The values of minimum direct gap, ionisation energy and electron affinity in this table are calculated, not measured. They come from PBE0@PBE runs in GPAW 26.7.0 for 10 films with (010) faces. The geometries used here come from an earlier relaxation with PBEsol.

| crystal | crystal structure | film | minimum direct gap (eV) | ionisation energy (eV) | electron affinity (eV) |
|---|---|---|---|---|---|
| Zn2SeS(010) | Cm | 3.9 Å | 4.8 | 7.29 | 2.53 |
| GaInN2(010) | Pmc2_1 | 11.7 Å | 2.1 | 6.23 | 4.15 |
| Ga3InP4(010) | Cm | 5.9 Å | 2.0 | 6.09 | 4.36 |
| ZrS2(010) | P2_1/c | 6.3 Å | 2.7 | 5.20 | 2.71 |
| AlGa2N3(010) | Immm | 4.2 Å | 3.2 | 5.67 | 2.50 |
| CsI3(010) | Pnma | 13.6 Å | 3.5 | 6.72 | 3.31 |
| Ga3AsP2(010) | Cm | 11.7 Å | 3.0 | 5.90 | 3.56 |
| CaH2(010) | Pnma | 5.3 Å | 4.8 | 5.30 | 0.57 |
| BaCSNCl(010) | P2_1/m | 9.2 Å | 6.0 | 6.76 | 0.81 |
| MgGeN2(010) | Pna2_1 | 16.6 Å | 4.3 | 6.78 | 2.52 |

Ga3InP4(010) has the largest electron affinity in the table, at 4.36 eV. CaH2(010) has the smallest, at 0.57 eV. Where the electron affinity is larger, the minimum direct gap is mostly smaller. Zn2SeS(010) and AlGa2N3(010) do not fit the tendency. The electron affinity is 2.53 eV for Zn2SeS(010) and 2.50 eV for AlGa2N3(010). The minimum direct gap is 4.8 eV for Zn2SeS(010) and 3.2 eV for AlGa2N3(010), so the minimum direct gap of Zn2SeS(010) is larger.